### Crystals that contain molybdenum: volume per atom, elastic constant C33, transverse speed of sound and Poisson's ratio

Each row holds one of 6 crystals that contain molybdenum, with its volume per atom, elastic constant C33, transverse speed of sound and Poisson's ratio as calculated by SevenNet-0 in SevenNet 0.13.0.

```
crystal   structure  volume per atom (Å³)  C33 (GPa)  transverse speed of sound (km/s)  Poisson's ratio
HfNbMoC       P-6m2                 15.70        233                               2.0           0.3840
Ti2MoGe2     P4/mbm                 15.88        161                               2.5           0.3644
BeMoO4          I-4                 20.41         94                               3.2           0.3586
NbMo2CN2       P3m1                 10.71        647                               3.6           0.3444
Ti2MoN3       P-3m1                  9.78        390                               3.7           0.3587
WMoO6        P4/mmm                 14.34        552                               4.5           0.2822
```

As a rule, though not without exceptions, the volume per atom is smaller where the elastic constant C33 is higher. Compare NbMo2CN2 with Ti2MoN3: NbMo2CN2 has a higher elastic constant C33 (647 GPa against 390 GPa), and still its volume per atom is larger (10.71 Å³ against 9.78 Å³).